# Maximum atomic spin moment and gap between filled and empty levels for a set of iron-doped crystals that contain nitrogen

The table lists maximum atomic spin moment and gap between filled and empty levels for 8 iron-doped crystals that contain nitrogen, calculated with r2SCAN in the unnamed code.

| crystal | crystal structure | defect | max. spin moment of an atom (μB) | gap between filled and empty levels (eV) |
|---|---|---|---|---|
| Ge3N4 | P6_3/m | Fe-doped, cell of 42 atoms | 3.07 | 0.1 |
| AlIn3N4 | P-43m | Fe-doped, cell of 32 atoms | 3.62 | 0.4 |
| AlGa2In3N6 | P3m1 | Fe-doped, cell of 36 atoms | 3.60 | 0.4 |
| BN | wurtzite | Fe-doped, cell of 72 atoms | 3.48 | 1.2 |
| Ga3AlN4 | Cm | Fe-doped, cell of 32 atoms | 3.60 | 1.6 |
| GaAlN2 | P3m1 | Fe-doped, cell of 32 atoms | 3.60 | 1.6 |
| Al3BN4 | Cmc2_1 | Fe-doped, cell of 48 atoms | 3.47 | 1.6 |
| GaN | zinc blende | Fe-doped, cell of 32 atoms | 3.60 | 1.8 |

Of all entries, Fe-doped AlIn3N4 shows the largest maximum atomic spin moment (3.62 μB) and Fe-doped Ge3N4 the smallest (3.07 μB). Within this set, gap between filled and empty levels does not follow maximum atomic spin moment in any clear way.